### Table of effective electron mass and band gap for crystals that contain strontium

Calculated effective electron mass and band gap are given here for 10 crystals that contain strontium. The method is PBE, and the program is FLEUR MaX-R8.1. The structures used here come from an earlier relaxation with PBEsol. No calculation enters the mean atomic mass. It is fixed by the composition.

```
crystal     structure  electron mass (mₑ)  band gap (eV)  mean atomic mass (u)
NaSrIn3P4       P-43m               0.061           0.41                  64.3
SrGa2As2       P2_1/c               0.321           1.01                  75.4
SrZn2P2         P-3m1               0.330           0.81                  56.1
BaSrZrPbO6      F-43m               0.376           2.52                  61.9
BaSrZrSnO6       Pmmm               0.404           3.60                  53.1
Sr3PCl3         Pm-3m               0.429           1.58                  57.2
Sr2ClF3           R3m               0.502           6.07                  44.6
SrF2         fluorite               0.515           7.03                  41.9
BaSrH4         P4/mmm               0.517           0.78                  38.2
SrPbF4           R-3m               0.602           4.60                  61.8
```

The effective electron mass ranges from 0.061 mₑ for NaSrIn3P4 to 0.602 mₑ for SrPbF4. The table shows a tendency. As the mean atomic mass grows, the effective electron mass mostly falls. Compare SrPbF4 with BaSrZrSnO6. The mean atomic mass of SrPbF4 is higher: 61.8 u against 53.1 u. The effective electron mass of SrPbF4 is larger: 0.602 mₑ against 0.404 mₑ. In the table, 3 crystals contain fluorine. Their mean effective electron mass is 0.540 mₑ, against 0.348 mₑ for the rest.

Measured band gaps are usually larger than those from PBE.